### Crystals that contain mercury: calculated volume per atom and density

For 9 crystals that contain mercury we calculated the volume per atom and density with Stillinger-Weber, using LAMMPS 22 Jul 2025. The results are collected in the table below. The mean atomic mass follows from the formula, so it does not depend on the method used.

```
crystal       structure  volume per atom (Å³)  density (g/cm³)  mean atomic mass (u)
Hg3Se2S            P3m1                 27.07             8.10                 132.0
ZnCd2HgTe4          I-4                 32.44             6.41                 125.1
HgS            P4_2/mnm                 27.10             7.13                 116.3
Cd3HgSe4            R3m                 27.80             6.37                 106.7
ZnCd2HgSe2S2         Pm                 24.95             5.93                  89.1
Zn4HgTe2S3          R3m                 23.96             5.64                  81.3
Cd4HgS5            Imm2                 24.89             5.41                  81.1
Cd5HgS6              Cm                 24.88             5.31                  79.6
Cd5HgS6              Pm                 24.88             5.31                  79.6
```

Averaged over the 6 crystals that contain cadmium, the density is 5.79 g/cm³, compared with 6.96 g/cm³ for the remaining crystals. Sorting by density and by mean atomic mass gives broadly similar orders, since crystals with a higher density tend to have a higher mean atomic mass. When HgS and ZnCd2HgTe4 are compared, the tendency is reversed: HgS has the higher density, 7.13 g/cm³ against 6.41 g/cm³, yet its mean atomic mass is lower, 116.3 u against 125.1 u. ZnCd2HgTe4 is the less dense of the two even though its atoms are heavier. The reason is that they take up more room: the volume per atom is 32.44 Å³ for ZnCd2HgTe4 against 27.10 Å³ for HgS. Density is mean atomic mass divided by volume per atom, so the extra volume more than cancels the extra mass.